Computed density of states near the Fermi level, volume per atom and density for crystals that contain zirconium

Here are 11 crystals that contain zirconium. We calculated their density of states near the Fermi level, volume per atom and density with rev-vdW-DF2, using CP2K. Everything is calculated except the mean atomic mass. That one you read off the formula.

<table>
<tr><th>crystal</th><th>structure</th><th>DOS within 0.2 eV of the Fermi level (states/eV per atom)</th><th>volume per atom (Å³)</th><th>mean atomic mass (u)</th><th>density (g/cm³)</th></tr>
<tr><td>ZrTiC2</td><td>R-3m</td><td>0.2</td><td>11.49</td><td>40.78</td><td>5.89</td></tr>
<tr><td>ZrTiCN</td><td>R3m</td><td>0.3</td><td>11.13</td><td>41.28</td><td>6.16</td></tr>
<tr><td>ZrCo2Si2</td><td>I4/mmm</td><td>0.5</td><td>13.44</td><td>53.05</td><td>6.55</td></tr>
<tr><td>Zr2TaC3</td><td>P-3m1</td><td>0.3</td><td>12.33</td><td>66.57</td><td>8.96</td></tr>
<tr><td>ZrCu</td><td>Cmcm</td><td>1.0</td><td>17.52</td><td>77.39</td><td>7.33</td></tr>
<tr><td>ZrW2N3</td><td>P-3m1</td><td>0.5</td><td>10.71</td><td>83.49</td><td>12.95</td></tr>
<tr><td>ZrHf3N4</td><td>P4/mmm</td><td>0.3</td><td>11.66</td><td>85.34</td><td>12.15</td></tr>
<tr><td>ZrSnSe4</td><td>Cmmm</td><td>0.3</td><td>27.92</td><td>87.64</td><td>5.21</td></tr>
<tr><td>Ba3Zr3In2C2</td><td>P-4m2</td><td>0.6</td><td>26.39</td><td>93.93</td><td>5.91</td></tr>
<tr><td>ZrReTe2S2</td><td>P-6m2</td><td>1.0</td><td>23.11</td><td>99.46</td><td>7.15</td></tr>
<tr><td>ZrOs</td><td>CsCl type</td><td>0.2</td><td>17.57</td><td>140.73</td><td>13.30</td></tr>
</table>

The volume per atom runs from 10.71 Å³ for ZrW2N3 up to 27.92 Å³ for ZrSnSe4. Put the mean atomic mass next to the volume per atom. Mostly, when one goes up, so does the other. But look at ZrW2N3 and ZrCo2Si2. ZrW2N3 has the higher mean atomic mass, 83.49 u against 53.05 u. Yet its volume per atom is smaller: 10.71 Å³ against 13.44 Å³.